This table gives calculated values, not measured ones: the Fermi velocities of 7 crystals that contain titanium, obtained with revPBE in Quantum ESPRESSO. All calculations use structures relaxed beforehand with PBEsol. We take the mean atomic mass from the formula, not from the calculations.

| crystal | structure | mean atomic mass (u) | mean Fermi velocity (×10⁵ m/s) |
|---|---|---|---|
| TiWN | P3m1 | 81.9 | 5.393 |
| TiPtSi2 | Pmmm | 74.8 | 4.601 |
| TiIrSi2 | Pmmm | 74.1 | 4.359 |
| TiPdSi2 | Pmmm | 52.6 | 4.544 |
| Ti2V | P-6m2 | 48.9 | 2.142 |
| TiNiSi2 | P4/mmm | 40.7 | 4.069 |
| TiAl | C2/m | 37.4 | 3.364 |

Where the mean atomic mass is higher, the Fermi velocity is mostly higher too. Counter to this tendency, the Fermi velocity of TiIrSi2 (4.359 ×10⁵ m/s) is lower than that of TiPdSi2 (4.544 ×10⁵ m/s), even though the mean atomic mass of TiIrSi2 is higher (74.1 u vs 52.6 u).